I used VASP with PBE to calculate the mean nearest-neighbour distance and bulk modulus of 11 crystals of space group P4/mmm. The table collects the results.

<table>
<tr><th>crystal</th><th>mean nearest-neighbour distance (Å)</th><th>bulk modulus (GPa)</th></tr>
<tr><td>MgSnTe2</td><td>3.104</td><td>43</td></tr>
<tr><td>NiMo</td><td>2.637</td><td>236</td></tr>
<tr><td>HfTiGe2O6</td><td>2.114</td><td>174</td></tr>
<tr><td>Al2CoRh</td><td>2.517</td><td>186</td></tr>
<tr><td>LaYGa2O6</td><td>2.088</td><td>179</td></tr>
<tr><td>LuYN2</td><td>2.415</td><td>169</td></tr>
<tr><td>SrSn2Pb</td><td>3.493</td><td>39</td></tr>
<tr><td>TiGe2SnO6</td><td>2.109</td><td>166</td></tr>
<tr><td>NaHg2SI</td><td>2.907</td><td>22</td></tr>
<tr><td>CsNaAu2</td><td>3.202</td><td>17</td></tr>
<tr><td>AgSb</td><td>3.157</td><td>67</td></tr>
</table>

The mean nearest-neighbour distance ranges from 2.088 Å for LaYGa2O6 to 3.493 Å for SrSn2Pb. I find that a larger mean nearest-neighbour distance usually goes with a lower bulk modulus here. The tendency does not hold for NiMo and TiGe2SnO6. The mean nearest-neighbour distance of NiMo is larger (2.637 Å against 2.109 Å), but its bulk modulus (236 GPa) is higher than that of TiGe2SnO6 (166 GPa).

Calculations of this kind do not show whether all of these crystals can be made, and some of them exist only on paper.